### Density and volume per atom of crystals of space group Pm-3m that contain nitrogen

The table below gives the calculated density and volume per atom of 6 crystals of space group Pm-3m that contain nitrogen, obtained with PBEsol in VASP 6.6.1. Unlike the other columns, the mean atomic mass comes straight from the formula rather than from the calculations.

```
crystal  density (g/cm³)  volume per atom (Å³)  mean atomic mass (u)
Ga3InN               6.7                 16.73                 67.60
Mg3PN                2.7                 14.30                 23.58
Co3InN               9.3                 10.87                 61.13
W3N4                13.8                 10.48                 86.79
Mo3N4                7.9                 10.32                 49.13
ZnNi3N               8.3                 10.22                 51.09
```

The density ranges from 2.7 g/cm³ for Mg3PN to 13.8 g/cm³ for W3N4. In most cases a crystal with a higher mean atomic mass also has a higher density. Compare Ga3InN and ZnNi3N: 67.60 u against 51.09 u for the mean atomic mass, but 6.7 g/cm³ against 8.3 g/cm³ for the density, so the density of Ga3InN is lower despite its higher mean atomic mass. The lower density of Ga3InN comes from the room its atoms occupy, 16.73 Å³ per atom against 10.22 Å³ for ZnNi3N, which outweighs their greater mass.